### Overview of transverse speed of sound, elastic constant C11 and lattice parameter a in crystals of space group P3m1 that contain carbon

UPET calculations at the PET-OMat-S level provide the transverse speed of sound, elastic constant C11 and lattice parameter a listed here for 12 crystals of space group P3m1 that contain carbon.

```
crystal    transverse speed of sound (km/s)  C11 (GPa)   a (Å)
ZrWC                                    2.9      372.3  3.1474
Si4GeC                                  4.2      152.8  3.6361
Ti2WSiC4                                3.2      269.7  3.2548
TaNbWC3                                 3.6      534.8  3.1549
TaVC2                                   2.6      293.4  3.4054
HfSi5SnC5                               4.8      318.6  3.1719
Ti3Ta5C4                                1.5      269.4  3.0796
VSnPbC                                  1.9      105.0  3.5417
Si3GeSnC3                               3.8      219.7  3.3689
HfWCN                                   3.7      579.0  2.9856
Hf2TaSiC2                               3.2      338.6  3.2546
ZrNb3C2N2                               4.2      472.9  3.0976
```

Lattice parameter a ranges from 2.9856 Å for HfWCN to 3.6361 Å for Si4GeC. The table shows a tendency for a higher elastic constant C11 to go along with a smaller lattice parameter a. Hf2TaSiC2 and Ti3Ta5C4 go against this tendency. The elastic constant C11 of Hf2TaSiC2 is higher (338.6 GPa against 269.4 GPa), but its lattice parameter a is larger (3.2546 Å against 3.0796 Å).